## Table of basal-plane phonon-limited resistivity at 300 K, formation energy and electron mean free path at 300 K for crystals that contain oxygen

This table lists basal-plane phonon-limited resistivity at 300 K, formation energy and electron mean free path at 300 K for 12 crystals that contain oxygen. All values were calculated with r2SCAN in the unnamed plane-wave code.

| crystal | basal-plane phonon-limited resistivity at 300 K (μΩ cm) | formation energy (eV/atom) | electron mean free path at 300 K (nm) |
|---|---|---|---|
| BaNaTa2O6 (P4/mmm) | 14.63 | -3.0230 | 16 |
| Sc2O (I4_1/amd) | 63.91 | -2.1683 | 5 |
| PdIrO2 (R-3m) | 15.39 | -0.5025 | 12 |
| Ti2O (CdI2 type) | 27.69 | -1.9912 | 8 |
| Lu2Y2O (P4/mmm) | 80.77 | -1.1672 | 2 |
| Sc2AsO (R-3m) | 103.84 | -2.1557 | 2 |
| IrO2 (rutile) | 7.43 | -0.9476 | 15 |
| Y6O (P-31m) | 145.04 | -0.8721 | 2 |
| KSrNb2O6 (P4/mmm) | 14.39 | -2.9843 | 16 |
| SrCuO2 (P4/mmm) | 7.21 | -1.9261 | 20 |
| Sc6O (P-31m) | 144.17 | -0.9118 | 2 |
| IrRuO4 (P-42_1m) | 12.21 | -1.0786 | 11 |

Crystals with a higher basal-plane phonon-limited resistivity at 300 K mostly have a shorter electron mean free path at 300 K. BaNaTa2O6 and IrRuO4 are one exception to this. The basal-plane phonon-limited resistivity at 300 K of BaNaTa2O6 is higher (14.63 μΩ cm against 12.21 μΩ cm). Its electron mean free path at 300 K is longer (16 nm against 11 nm). For the 3 crystals that contain scandium, the electron mean free path at 300 K averages 3 nm. For all others it averages 11 nm.